### Data brief: density and mean nearest-neighbour distance of crystals of space group P-4m2

Calculations with SevenNet-l3i5 in SevenNet gave the density and mean nearest-neighbour distance of 12 crystals of space group P-4m2, which are listed in the table. Unlike the other columns, the mean atomic mass came from the formula rather than from the calculations.

```
crystal     density (g/cm³)  mean atomic mass (u)  mean nearest-neighbour distance (Å)
FeCo3Pt4               15.8                   127                               2.5594
Y2NiPtSb2               8.2                   113                               2.7882
Bi2TeCl2O               7.0                   105                               2.9596
MgZnHg2Se4              6.0                   101                               2.5966
Zr3HfSe8                6.2                    90                               2.7102
ZnBeTe2                 5.2                    82                               2.5410
NbBiO4                  8.0                    61                               2.1388
CdZnS2                  4.4                    60                               2.4246
Zr3HfS8                 4.6                    59                               2.5744
AlSbP2                  3.5                    53                               2.4634
AlInP2                  3.6                    51                               2.4459
Zr3HfO8                 6.9                    48                               2.0864
```

The mean nearest-neighbour distance was largest for Bi2TeCl2O, with 2.9596 Å, and smallest for Zr3HfO8, with 2.0864 Å. A larger mean nearest-neighbour distance tended to go with a higher mean atomic mass. An exception appeared between Zr3HfSe8 and FeCo3Pt4. The mean nearest-neighbour distance was 2.7102 Å for Zr3HfSe8 and 2.5594 Å for FeCo3Pt4, but the mean atomic mass was 90 u and 127 u, so the mean atomic mass of Zr3HfSe8 was lower. AlSbP2 and NbBiO4 formed a further exception. AlSbP2 had the larger mean nearest-neighbour distance (2.4634 Å against 2.1388 Å), yet its mean atomic mass was lower (53 u against 61 u). The series Zr3HfO8 2.0864 Å, Zr3HfS8 2.5744 Å, Zr3HfSe8 2.7102 Å differed in one element only, taken down a group, and the mean nearest-neighbour distance grew at each step. For MgZnHg2Se4 the mean nearest-neighbour distance was 2.5966 Å and the mean atomic mass 101 u. For Zr3HfS8 the mean nearest-neighbour distance was close, at 2.5744 Å, but the mean atomic mass was 59 u.